## Calculated band gap, mean nearest-neighbour distance and effective electron mass of crystals that contain indium

r2SCAN calculations in the unnamed plane-wave code give the band gap, mean nearest-neighbour distance and effective electron mass of the 10 crystals that contain indium listed here.

| crystal | structure | band gap (eV) | mean nearest-neighbour distance (Å) | electron mass (mₑ) |
|---|---|---|---|---|
| ScAlInN3 | Cc | 2.809 | 1.9714 | 0.44 |
| Y2ScInN4 | Cm | 1.364 | 2.3117 | 0.39 |
| Y4InN5 | R-3m | 1.106 | 2.4173 | 0.35 |
| YScInN3 | Amm2 | 1.406 | 2.1744 | 0.33 |
| YSc2In3N6 | Imm2 | 0.996 | 2.2756 | 0.32 |
| ScInN2 | Fd-3m | 2.101 | 2.2729 | 0.31 |
| YSc8Ga2InN12 | C2/m | 0.829 | 2.2115 | 0.31 |
| Sc3Al3GaIn4BN12 | P3 | 1.687 | 1.9168 | 0.22 |
| YGa9In2N12 | P1 | 1.712 | 1.9638 | 0.16 |
| LiInTe2 | R3m | 0.369 | 2.7350 | 0.11 |

The mean nearest-neighbour distance mostly falls as the band gap rises: a larger band gap tends to mean a smaller mean nearest-neighbour distance. Exceptions exist. For Y2ScInN4, the band gap is 1.364 eV and the mean nearest-neighbour distance 2.3117 Å, for YSc8Ga2InN12 they are 0.829 eV and 2.2115 Å, so the band gap of Y2ScInN4 is larger while its mean nearest-neighbour distance is larger. LiInTe2 has the largest mean nearest-neighbour distance, 2.7350 Å, and Sc3Al3GaIn4BN12 the smallest, 1.9168 Å.